**Surface energy, work function and net spin moment per atom of films with (100) faces**

The table lists the surface energy, work function and net spin moment per atom of 20 films with (100) faces. All values were calculated with PBE in GPAW.

| crystal | crystal structure | film | surface energy (J/m²) | work function (eV) | net moment per atom (μB) |
|---|---|---|---|---|---|
| MnGaNi2(100) | I4/mmm | 7.6 Å | 1.8 | 4.4 | 1.1 |
| TaMnSi4(100) | C2/m | 3.9 Å | 1.8 | 4.4 | 0.3 |
| CaMnSi(100) | P4/nmm | 7.9 Å | 1.2 | 3.3 | 0.7 |
| FeCoB2(100) | Pmn2_1 | 4.5 Å | 3.0 | 5.1 | 0.4 |
| Ni3Pd(100) | Pmmn | 8.4 Å | 1.6 | 5.1 | 0.6 |
| LiFeAs(100) | P4/nmm | 3.8 Å | 1.0 | 4.1 | 0.7 |
| CrTeC(100) | Pmn2_1 | 5.1 Å | 0.6 | 4.5 | 0.7 |
| MnFeGe4(100) | I422 | 5.9 Å | 1.2 | 4.2 | 0.6 |
| MnGeSn(100) | P4/nmm | 6.5 Å | 0.6 | 4.4 | 0.9 |
| Co2Cu4Ag(100) | C2/m | 15.8 Å | 1.7 | 4.5 | 0.5 |
| MgMnGe(100) | P4/nmm | 7.8 Å | 1.3 | 4.2 | 0.8 |
| TaCrO4(100) | Cmmm | 13.0 Å | 1.4 | 5.0 | 0.5 |
| PtRuO4(100) | Cmmm | 9.7 Å | 1.1 | 6.2 | 0.1 |
| Fe4Ni(100) | C2/m | 5.8 Å | 2.7 | 4.1 | 2.4 |
| Ni4Pt3(100) | C2/m | 5.3 Å | 2.1 | 5.2 | 0.6 |
| VWO4(100) | Cmmm | 6.6 Å | 0.7 | 4.6 | 0.2 |
| Ni5Ag2(100) | C2/m | 15.3 Å | 1.6 | 4.7 | 0.4 |
| Mn2SiGe(100) | P2_1 | 4.6 Å | 1.5 | 4.4 | 1.2 |
| VO2(100) | P4_2/mnm | 9.2 Å | 0.5 | 5.8 | 0.3 |
| TiVO4(100) | I-4m2 | 7.5 Å | 0.4 | 4.7 | 0.1 |

- A mean net spin moment per atom of 0.2 μB is found for the 5 crystals that contain oxygen. The other crystals give a mean of 0.8 μB.
- The data show a tendency for the net spin moment per atom and the work function to move in opposite directions. A crystal with a larger net spin moment per atom mostly has a smaller work function.
- One exception concerns Ni3Pd(100) and TaMnSi4(100). Of the two, Ni3Pd(100) has the larger net spin moment per atom, at 0.6 μB compared with 0.3 μB. Its work function of 5.1 eV is nevertheless larger than the 4.4 eV found for TaMnSi4(100).